For 12 crystals that contain zinc I computed the mean nearest-neighbour distance, maximum zone-centre phonon frequency without LO shift, minimum direct gap and refractive index with PBE in Quantum ESPRESSO 7.5. The table gives the results.

| crystal | structure | mean nearest-neighbour distance (Å) | max. phonon at Γ, no LO shift (cm⁻¹) | minimum direct gap (eV) | long-wavelength refractive index |
|---|---|---|---|---|---|
| ZnCO3 | R-3c | 1.4655 | 1369.90 | 4.5 | 1.85 |
| ZnAl2O4 | spinel | 1.9409 | 740.48 | 3.9 | 1.86 |
| ZnSiN2 | Pna2_1 | 1.8272 | 911.05 | 3.5 | 2.27 |
| Mg3ZnO4 | Pm-3m | 2.1380 | 502.65 | 3.2 | 1.94 |
| La2TiZnO6 | R-3 | 2.0670 | 682.95 | 3.1 | 2.36 |
| TiZnO3 | R-3 | 1.9135 | 673.35 | 3.1 | 2.40 |
| Mg2ZnO3 | P-6m2 | 2.0287 | 566.31 | 2.4 | 1.89 |
| ZnS | P6_3mc | 2.3552 | 322.64 | 2.0 | 2.44 |
| MgZn3Se4 | Pmm2 | 2.4939 | 293.11 | 1.4 | 2.57 |
| ZnGa2Se4 | I-4 | 2.4606 | 241.44 | 1.4 | 2.78 |
| CdZnS2 | P-4m2 | 2.4213 | 291.38 | 1.3 | 2.48 |
| MgZn3O4 | I-42m | 1.9908 | 518.08 | 1.3 | 2.08 |

At the top of the range in maximum zone-centre phonon frequency without LO shift is ZnCO3 with 1369.90 cm⁻¹, at the bottom ZnGa2Se4 with 241.44 cm⁻¹. In general, where the mean nearest-neighbour distance is larger, the maximum zone-centre phonon frequency without LO shift tends to be lower. An exception to this tendency: La2TiZnO6 has a mean nearest-neighbour distance of 2.0670 Å, above the 1.9908 Å of MgZn3O4, but its maximum zone-centre phonon frequency without LO shift (682.95 cm⁻¹) is higher than that of MgZn3O4 (518.08 cm⁻¹). The mean maximum zone-centre phonon frequency without LO shift is 721.96 cm⁻¹ for the 7 crystals that contain oxygen and 411.92 cm⁻¹ for the remaining ones.